### Table of electron affinity and ionisation energy for sheets that contain selenium

For 6 sheets that contain selenium, the table gives the electron affinity and ionisation energy, all calculated in VASP 6.6.1 at the HSEsol level. The structures used here come from an earlier relaxation with r2SCAN+D3(BJ).

| crystal | form | electron affinity (eV) | ionisation energy (eV) |
|---|---|---|---|
| In2TeSe | 2 layers | 4.2 | 5.78 |
| ZrSn3Se8 | 2 layers | 5.8 | 6.66 |
| Hf2TiSe3S3 | 2 layers | 5.2 | 6.14 |
| Sb4Te5Se | single layer | 4.4 | 5.26 |
| BiSbTe2Se | single layer | 4.5 | 5.54 |
| Bi2Te2Se | single layer | 4.6 | 5.89 |

The electron affinity and the ionisation energy mostly move together, so a larger electron affinity usually means a higher ionisation energy. Sb4Te5Se doesn't follow this tendency: its electron affinity is larger than that of In2TeSe (4.4 eV against 4.2 eV), yet its ionisation energy is lower (5.26 eV against 5.78 eV). ZrSn3Se8 comes out on top for electron affinity with 5.8 eV, while In2TeSe sits at the bottom with 4.2 eV.